Unnamed-code calculations at the PBEsol level gave the effective hole mass and density of the 10 crystals of space group P6_3/mmc listed here. The mean atomic mass is not a calculated result but follows from the formula.

\begin{tabular}{lrrr}
\hline
crystal & hole mass (mₑ) & mean atomic mass (u) & density (g/cm³) \\
\hline
LiAlS2 & 0.79 & 24.5 & 2.116 \\
LiScO2 & 1.13 & 21.0 & 2.825 \\
C & 0.44 & 12.0 & 3.546 \\
CsCaBr3 & 1.56 & 82.5 & 3.774 \\
CsMgBr3 & 1.27 & 79.4 & 4.125 \\
SrZrO3 & 1.58 & 45.4 & 5.153 \\
Zr2SN2 & 0.45 & 48.5 & 5.663 \\
AlInCd2O5 & 3.50 & 49.6 & 6.313 \\
BaPdO3 & 2.91 & 58.3 & 6.696 \\
SrHfO3 & 1.61 & 62.8 & 7.256 \\
\hline
\end{tabular}

Effective hole mass and density mostly rise together here. One exception: CsCaBr3 has a larger effective hole mass than Zr2SN2 (1.56 mₑ against 0.45 mₑ), while its density is lower (3.774 g/cm³ against 5.663 g/cm³). The largest effective hole mass belongs to AlInCd2O5, the smallest to C.